# Data set on crystals of four elements: formation energies

The table below lists the formation energies of 11 crystals of four elements, as calculated with PBEsol in Quantum ESPRESSO 7.5. No calculation is involved in the mean atomic mass, which is determined by the formula.

```
crystal     structure  formation energy (eV/atom)  mean atomic mass (u)
LaYTi2O6       P4/mmm                     −3.2010                  42.0
Ca2HfNbO6      P4/mmm                     −3.0503                  44.8
Zr2SiGeO8        Cmmm                     −2.7458                  34.3
Ca2TiPtO6        C2/m                     −2.4343                  41.9
Ti2SnPbO6      P4/mmm                     −2.3360                  51.8
La2CoPdSi4       Amm2                     −0.7585                  69.4
K2Hg3Ge2S8         C2                     −0.5671                  72.1
LaTaCd2N4       I-4m2                     −0.4846                  75.1
Al2Ga6AsP7       P3m1                     −0.4203                  47.8
GaIn3SbAs3       Amm2                     −0.1297                  95.1
Ga4Sb2PN          R3m                      0.0264                  70.9
```

- The formation energies range from −3.2010 eV/atom for LaYTi2O6 to 0.0264 eV/atom for Ga4Sb2PN.
- In general, the formation energy is higher where the mean atomic mass is higher.
- Compare LaYTi2O6 and Zr2SiGeO8: the mean atomic mass is higher for LaYTi2O6 (42.0 u against 34.3 u), whereas the formation energy of LaYTi2O6 is lower (−3.2010 eV/atom against −2.7458 eV/atom). This does not follow the tendency.
- A mean formation energy of −2.7535 eV/atom is obtained for the 5 crystals that contain oxygen, compared with −0.3890 eV/atom for the others.